The table lists net spin moments per atom for 9 crystals that contain sulfur, calculated at the SCAN level with VASP 6.6.1. Before these calculations, all structures had been relaxed with rev-vdW-DF2. Mean atomic masses are taken from the formulas, not from the calculations.

| crystal | structure | net moment per atom (μB) | mean atomic mass (u) |
|---|---|---|---|
| Re2SeS3 | P3m1 | 0.000 | 91.3 |
| CoBiSO2 | Pmm2 | 0.000 | 66.4 |
| VWSeS3 | P3m1 | 0.155 | 68.3 |
| VMoSe2S2 | P-6m2 | 0.163 | 61.5 |
| CrS2 | CdI2 type | 0.724 | 38.7 |
| CrSeS | P3m1 | 0.751 | 54.3 |
| CrSBr | Pmmn | 1.000 | 54.7 |
| MnPS3 | C2/m | 1.000 | 36.4 |
| FeCuSO | P4/nmm | 1.159 | 41.9 |

The 4 crystals that contain selenium have a mean net spin moment per atom of 0.267 μB, the others one of 0.777 μB. Crystals with a larger net spin moment per atom mostly have a lower mean atomic mass, though not without exception. Compare CrSBr with CrS2: the net spin moment per atom is 1.000 μB against 0.724 μB, while the mean atomic mass is 54.7 u against 38.7 u, so the mean atomic mass of CrSBr is higher despite its larger net spin moment per atom.